### Calculated mean nearest-neighbour distance and minimum direct gap for crystals that contain sulfur

Calculated values of mean nearest-neighbour distance and minimum direct gap follow for 11 crystals that contain sulfur. Method: AM05. Program: SIESTA 5.4.2. Note on the mass column: it is taken from the formula and was not calculated.

| crystal | structure | mean nearest-neighbour distance (Å) | minimum direct gap (eV) | mean atomic mass (u) |
|---|---|---|---|---|
| MgS | P6_3mc | 2.47 | 3.407 | 28.2 |
| ScCuS2 | I-42d | 2.34 | 1.460 | 43.2 |
| Sc2GaInS6 | P-3m1 | 2.52 | 0.489 | 46.7 |
| Nb2S5 | Pmmn | 2.26 | 0.588 | 49.4 |
| RuS2 | Pa-3 | 2.25 | 0.683 | 55.1 |
| TiPbSO2 | P4mm | 2.15 | 1.497 | 63.8 |
| CdS | rock salt | 2.71 | 1.909 | 72.2 |
| CdS | P6_3mc | 2.52 | 1.302 | 72.2 |
| ZnCd4Se3S2 | Imm2 | 2.50 | 0.905 | 81.6 |
| Cd2SeS | P3m1 | 2.57 | 0.869 | 84.0 |
| MgPb2S3 | Immm | 2.76 | 1.381 | 89.1 |

No clear link between the minimum direct gap and the mean nearest-neighbour distance appears in these results. The minimum direct gap ranges from 0.489 eV for Sc2GaInS6 to 3.407 eV for MgS.